The table lists the density, mean nearest-neighbour distance and elastic constant C13 of 10 crystals of space group I-4m2, calculated with r2SCAN in the unnamed plane-wave code.

```
crystal,density (g/cm³),mean nearest-neighbour distance (Å),C13 (GPa)
In5Bi2P3,5.93,2.6583,40
In5Sb2P3,5.16,2.6355,43
Cd2HgSe2S,6.11,2.6093,48
In2CuBiSe2,6.33,2.6049,41
In5As2P3,5.06,2.5814,50
HfPdRuSi2,9.61,2.4638,135
Zr2HfNbN4,9.12,2.2487,120
Si2Ge3C,4.40,2.2382,63
ZrZnAgC2,5.07,2.1218,59
LuNbSi2O8,5.77,1.7100,143
```

The elastic constant C13 ranges from 40 GPa for In5Bi2P3 to 143 GPa for LuNbSi2O8. On the whole, the crystals whose elastic constant C13 is higher are those whose mean nearest-neighbour distance is smaller.

HfPdRuSi2 and ZrZnAgC2 go against this tendency. The elastic constant C13 of HfPdRuSi2 is higher (135 GPa against 59 GPa), while its mean nearest-neighbour distance is larger: 2.4638 Å against 2.1218 Å. The series In5As2P3 50 GPa, In5Sb2P3 43 GPa, In5Bi2P3 40 GPa differs only in one element, taken from successive rows of the same group. The elastic constant C13 falls with each step.